## Calculated density, formation energy and effective hole mass of crystals that contain phosphorus

For 12 crystals that contain phosphorus, the density, formation energy and effective hole mass given here were obtained from PBE+D3 calculations carried out with CP2K. The mean atomic mass needs no calculation of the crystal and is obtained from the formula alone.

| crystal | structure | density (g/cm³) | formation energy (eV/atom) | mean atomic mass (u) | hole mass (mₑ) |
|---|---|---|---|---|---|
| Al2GaInSb2AsP | Cm | 4.5 | -0.2502 | 73.49 | 0.116 |
| Ga2AsP | R3m | 4.6 | -0.4106 | 61.34 | 0.121 |
| Al3InSb2AsP | Cm | 4.2 | -0.2713 | 68.15 | 0.159 |
| Al4In8SbAsP10 | Cm | 4.2 | -0.3387 | 63.87 | 0.183 |
| Al5In2As5P2 | R3m | 4.0 | -0.4371 | 57.22 | 0.215 |
| Al2GaAs2P | Cm | 3.8 | -0.5037 | 50.75 | 0.223 |
| Al7InSb4As2P2 | Cm | 4.0 | -0.3065 | 62.66 | 0.246 |
| Al2GaP2N | I-4m2 | 3.4 | -0.6359 | 33.27 | 0.256 |
| Al5InAs2P4 | Cm | 3.3 | -0.5247 | 43.62 | 0.277 |
| BP | zinc blende | 3.0 | -0.5059 | 20.89 | 0.285 |
| Al3AsP2 | Cm | 2.8 | -0.6037 | 36.30 | 0.308 |
| LiP2HO6 | R32 | 4.0 | -1.4667 | 16.59 | 3.065 |

The formation energy is highest for Al2GaInSb2AsP, at -0.2502 eV/atom, and lowest for LiP2HO6, at -1.4667 eV/atom. In general, a higher mean atomic mass goes along with a higher formation energy in this set. Al3AsP2 and BP go against this: Al3AsP2 has the higher mean atomic mass of the two (36.30 u against 20.89 u), yet its formation energy is lower (-0.6037 eV/atom against -0.5059 eV/atom). For the 9 crystals that contain arsenic, the mean formation energy comes to -0.4052 eV/atom, and for the others to -0.8695 eV/atom.